## Crystals that contain selenium: bulk modulus and transverse speed of sound

The table lists the bulk modulus and transverse speed of sound of 12 crystals that contain selenium, calculated with PET-OMat-S+D3(BJ) in UPET.

```
crystal      structure  bulk modulus (GPa)  transverse speed of sound (km/s)
Ca2Mg4Se3S3       P2/m                66.2                             3.630
Zn2HgTe2Se       I-4m2                48.9                             1.741
Mg8Te7Se          Pmm2                38.4                             1.652
Zn2TeSe             Pm                54.5                             2.100
NaIn2AgSe4          Pc                38.9                             1.297
Hg3Te2Se          P3m1                40.7                             1.263
In4SeC2S           I-4                76.5                             2.482
Na2MgSe2          Ibam                28.1                             1.872
Zn2BeSe2S         Imm2                72.7                             2.744
CaYScTe2Se2       P2/m                42.2                             2.376
Zn2TeSe           P3m1                54.2                             2.000
Na2CdSe2          Ibam                26.9                             1.654
```

As a tendency, a higher transverse speed of sound goes with a higher bulk modulus. Na2MgSe2 and Hg3Te2Se run against this: Na2MgSe2 has the higher transverse speed of sound (1.872 km/s against 1.263 km/s), yet its bulk modulus is lower, 28.1 GPa against 40.7 GPa. Ca2Mg4Se3S3 and In4SeC2S also run against the tendency. The transverse speed of sound of Ca2Mg4Se3S3 is higher (3.630 km/s versus 2.482 km/s), but its bulk modulus is lower than that of In4SeC2S (66.2 GPa versus 76.5 GPa). The 3 crystals that contain sulfur have a mean transverse speed of sound of 2.952 km/s, against 1.773 km/s for the others. Values of transverse speed of sound range from 1.263 km/s for Hg3Te2Se to 3.630 km/s for Ca2Mg4Se3S3.